Table of densities of states near the Fermi level for crystals of space group C2/m

This table collects calculated densities of states near the Fermi level for 14 crystals of space group C2/m, obtained with LAK in VASP. A prior relaxation with PBEsol provided the crystal structures for these calculations. Mean atomic masses are taken from the formulas, while all other values are calculated.

```
crystal	DOS within 0.2 eV of the Fermi level (states/eV per atom)	mean atomic mass (u)
SiSnC	0.052	52.9
WN	0.181	98.9
WP2	0.235	81.9
AlFeBi2O6	0.245	59.7
LiCuAgSe2	0.253	67.3
MoAs2	0.286	81.9
V2TeSe	0.304	77.1
Ti2TaVC4	0.347	47.0
Al4Pt3	0.352	99.0
GaIn	0.370	92.3
W4Mo	0.379	166.3
Ni2PdPt	0.418	104.7
TaAl	0.455	104.0
ReMo4	0.710	114.0
```

The density of states near the Fermi level generally follows the mean atomic mass: a higher mean atomic mass mostly comes with a higher density of states near the Fermi level. The tendency does not hold for WN and Ti2TaVC4. With 98.9 u against 47.0 u, WN leads in mean atomic mass, while its density of states near the Fermi level of 0.181 states/eV per atom is lower than the 0.347 states/eV per atom of Ti2TaVC4. The density of states near the Fermi level ranges from 0.052 states/eV per atom for SiSnC to 0.710 states/eV per atom for ReMo4. For the 3 crystals that contain molybdenum, the mean density of states near the Fermi level comes to 0.458 states/eV per atom. The remaining crystals average 0.292 states/eV per atom.

The results say nothing about whether all of these crystals can be made, and some of them exist only on paper.